## A worked example: minimum optical phonon frequency, maximum zone-centre phonon frequency without LO shift and mean nearest-neighbour distance in crystals that contain yttrium

We calculated the minimum optical phonon frequency, maximum zone-centre phonon frequency without LO shift and mean nearest-neighbour distance of 8 crystals that contain yttrium with PBE, running the calculations in VASP. The table gathers the results.

```
crystal            min. optical phonon at Γ (cm⁻¹)  max. phonon at Γ, no LO shift (cm⁻¹)  mean nearest-neighbour distance (Å)
Cs2YAgCl6 (Fm-3m)                             13.9                                 275.5                                2.894
YPd2Si2 (I4/mmm)                             103.1                                 438.4                                2.550
Y2SO2 (P-3m1)                                135.1                                 450.7                                2.394
LuYO3 (R32)                                  125.1                                 576.8                                2.224
Y2ScAlN4 (R3m)                               111.3                                 624.5                                2.290
Ba2YBiO6 (Fm-3m)                            −118.0                                 680.3                                2.318
YScAlN3 (I4mm)                              −222.5                                 744.1                                2.069
YNbO4 (Cmmm)                                −213.0                                 763.5                                2.034
```

In this table, mean nearest-neighbour distance and maximum zone-centre phonon frequency without LO shift tend to pull against each other, with a larger mean nearest-neighbour distance in most cases pairing with a lower maximum zone-centre phonon frequency without LO shift. The trend breaks for Ba2YBiO6 and LuYO3: Ba2YBiO6 has a larger mean nearest-neighbour distance (2.318 Å, against 2.224 Å for LuYO3), but the maximum zone-centre phonon frequency without LO shift of Ba2YBiO6 is higher, at 680.3 cm⁻¹ against 576.8 cm⁻¹. For mean nearest-neighbour distance, the table runs from 2.034 Å for YNbO4 up to 2.894 Å for Cs2YAgCl6. Look first for negative entries among the phonon frequencies. Each one stands for an imaginary frequency, which shows that this form of the structure is not stable.